## Tin-doped crystals that contain sulfur: maximum gap near the Fermi level and change in volume per atom

All maximum gap near the Fermi level and change in volume per atom values in the following table come from rVV10 calculations in the unnamed plane-wave code. The table covers 7 tin-doped crystals that contain sulfur.

```
crystal  crystal structure                      defect  max. gap near the Fermi level (eV)  change in volume (%)
MoS2              P6_3/mmc  Sn-doped, cell of 24 atoms                               0.299                   3.7
WS2               P6_3/mmc  Sn-doped, cell of 24 atoms                               0.503                   3.6
GaS               P6_3/mmc  Sn-doped, cell of 32 atoms                               0.595                   2.4
SiS2                P2_1/c  Sn-doped, cell of 36 atoms                               2.350                   2.1
GeS2              P4_2/nmc  Sn-doped, cell of 24 atoms                               0.715                   2.1
GeS                   Pnma  Sn-doped, cell of 32 atoms                               1.309                   1.2
Al4Se3S               P3m1  Sn-doped, cell of 32 atoms                               0.996                   0.8
```

Crystals with a larger change in volume per atom mostly have a smaller maximum gap near the Fermi level. Among the exceptions I count Sn-doped SiS2 and Sn-doped Al4Se3S. Here the crystal with the larger change in volume per atom, Sn-doped SiS2 (2.1 % against 0.8 %), has the larger maximum gap near the Fermi level (2.350 eV against 0.996 eV). Of all entries, Sn-doped SiS2 has the largest maximum gap near the Fermi level, at 2.350 eV, and Sn-doped MoS2 the smallest, at 0.299 eV.